Below you will find 9 crystals that contain tungsten, together with their Poisson's ratio and mean nearest-neighbour distance. These numbers were calculated using LAMMPS 22 Jul 2025 and EAM. Unlike the other columns, the mean atomic mass is simply worked out from the formula of each crystal.

| crystal | Poisson's ratio | mean atomic mass (u) | mean nearest-neighbour distance (Å) |
|---|---|---|---|
| TiCu6W (Pmm2) | 0.3335 | 77 | 2.57 |
| FeW (CsCl type) | 0.3235 | 120 | 2.60 |
| CoW (CsCl type) | 0.3406 | 121 | 2.61 |
| Ti3TaW4 (Cmmm) | 0.3087 | 132 | 2.74 |
| W4Mo3 (Fmm2) | 0.2902 | 146 | 2.74 |
| Ta2WMo2 (Fmmm) | 0.3202 | 148 | 2.75 |
| Ti2TaW5 (I4/mmm) | 0.2897 | 149 | 2.78 |
| Ta3W4 (R3) | 0.3093 | 183 | 2.75 |
| TaW6 (Fmmm) | 0.2918 | 183 | 2.74 |

As a rule, crystals with a higher Poisson's ratio have a smaller mean nearest-neighbour distance, though there are exceptions. Compare Ta2WMo2 with W4Mo3. Although Ta2WMo2 has the higher Poisson's ratio of the two (0.3202 and 0.2902), its mean nearest-neighbour distance of 2.75 Å is larger than the 2.74 Å of W4Mo3. If we pick out the 5 crystals that contain tantalum, their average Poisson's ratio is 0.3039. For the others, it is 0.3220.